The table below gives linear thermal expansion coefficient at 300 K, Grüneisen parameter and bulk modulus for 17 crystals of space group Cmmm, calculated with PBEsol using VASP 6.6.1.

\begin{tabular}{lrrr}
\hline
crystal & linear thermal expansion at 300 K (×10⁻⁶/K) & Grüneisen parameter at 300 K & bulk modulus (GPa) \\
\hline
Al4RuOs & 7.6 & 1.68 & 190.59 \\
SrLaCu4Si4 & 12.0 & 1.67 & 106.37 \\
NbAl & 7.7 & 1.55 & 154.90 \\
AlMo & 8.1 & 1.83 & 190.06 \\
Al3Cu & 20.0 & 2.31 & 100.26 \\
TiAl2 & 10.1 & 1.47 & 114.84 \\
SrCaFe4As4 & 15.3 & 1.56 & 90.07 \\
ScZrCo4Si4 & 7.6 & 1.56 & 185.80 \\
Al3Pd5 & 11.4 & 2.25 & 180.60 \\
SrCaGa8 & 19.1 & 1.67 & 58.70 \\
TaAl & 7.3 & 1.56 & 166.63 \\
ScAlGa2N4 & 10.3 & 2.17 & 229.28 \\
ScZrNi4Si4 & 8.9 & 1.68 & 171.54 \\
TiAl3 & 12.0 & 1.59 & 105.07 \\
SrCaCu4Si4 & 12.8 & 1.62 & 98.77 \\
TiTaAl6 & 9.4 & 1.51 & 125.68 \\
Al3Ni5 & 10.8 & 1.81 & 184.79 \\
\hline
\end{tabular}

The highest bulk modulus here is that of ScAlGa2N4, 229.28 GPa, and the lowest is that of SrCaGa8, 58.70 GPa. Across the table, a larger linear thermal expansion coefficient at 300 K tends to go with a lower bulk modulus. ScAlGa2N4 and TaAl go against this tendency. ScAlGa2N4 has the larger linear thermal expansion coefficient at 300 K of the two (10.3 ×10⁻⁶/K against 7.3 ×10⁻⁶/K), yet its bulk modulus (229.28 GPa) is higher than that of TaAl (166.63 GPa). Of the crystals in the table, 3 contain calcium. Their bulk modulus averages 82.51 GPa, while the other crystals average 157.60 GPa. With linear thermal expansion coefficients at 300 K of 10.1 ×10⁻⁶/K and 10.3 ×10⁻⁶/K, TiAl2 and ScAlGa2N4 are nearly alike in this respect. Their bulk moduli, however, are 114.84 GPa and 229.28 GPa.